Maximum gap near the Fermi level and maximum atomic spin moment of point defects in crystals that contain oxygen

For 14 point defects in crystals that contain oxygen, we collect here the maximum gap near the Fermi level and maximum atomic spin moment as obtained from PBE calculations carried out in CP2K. All calculations start from crystal structures that were first relaxed with r2SCAN.

```
crystal	crystal structure	defect	max. gap near the Fermi level (eV)	max. spin moment of an atom (μB)
WMoO6	P4mm	O vacancy (next to 1 W), cell of 31 atoms	0.3	0.00
GeSn3O8	R-3	Sn vacancy, cell of 23 atoms	0.5	0.71
Si2GeO6	C2	Cu interstitial, cell of 37 atoms	1.4	0.41
Na2MgC2O6	R-3	Cl-doped, cell of 44 atoms	1.7	0.58
TeO2	P4_12_12	F interstitial, cell of 25 atoms	2.0	0.45
ScGaO3	Cm	Hg-doped, cell of 30 atoms	2.3	0.21
Na3ClO	Pm-3m	S-doped, cell of 40 atoms	2.3	0.24
Na3SbO4	P-43n	Sn-doped, cell of 32 atoms	2.4	0.22
Ta2O5	C2/m	12.5% Sn	2.5	0.56
TiO2	Pbcn	Li interstitial, cell of 25 atoms	2.5	0.17
InBO3	R-3c	In vacancy, cell of 39 atoms	2.8	0.33
AlBO3	R-3c	Sn-doped, cell of 40 atoms	2.9	0.81
BaSnP2O8	C2/m	12.5% Si	3.7	0.63
KClO3	P2_1/m	Se-doped, cell of 40 atoms	4.4	0.25
```

Among these crystals, Se-doped KClO3 has the largest maximum gap near the Fermi level, at 4.4 eV, while the O vacancy in WMoO6 has the smallest, at 0.3 eV. Knowing the maximum atomic spin moment of a crystal in this set says little about its maximum gap near the Fermi level.